## Volume per atom, density and lattice parameter c across crystals of space group P4 that contain oxygen

This table gives volume per atom, density and lattice parameter c for 6 crystals of space group P4 that contain oxygen. Calculations done in the unnamed plane-wave code at the PBEsol level. Not computed: mean atomic mass. It is fixed by the formula.

```
crystal     volume per atom (Å³)  density (g/cm³)  mean atomic mass (u)  c (Å)
CrWMoTeO12                  12.6             5.37                 40.71   7.70
WMo2TeO12                   13.2             5.46                 43.46   7.70
Cr2WTeO12                   12.1             5.20                 37.96   7.71
W3MoO12                     13.5             6.45                 52.47   7.92
WMo3O12                     13.5             5.12                 41.48   8.05
MoSe3O12                    13.5             4.04                 32.80   9.13
```

Density and mean atomic mass tend to rise together here. There are exceptions. One case that does not fit: CrWMoTeO12 against WMo3O12. The density of CrWMoTeO12 is higher (5.37 g/cm³ against 5.12 g/cm³). Its mean atomic mass is lower (40.71 u against 41.48 u). Why is WMo3O12 less dense than CrWMoTeO12, with heavier atoms? The volume per atom is 13.5 Å³ for WMo3O12 and 12.6 Å³ for CrWMoTeO12. Density is mean atomic mass divided by volume per atom. The extra volume outweighs the extra mass. The density of W3MoO12 is the highest here, 6.45 g/cm³. That of MoSe3O12 is the lowest, 4.04 g/cm³.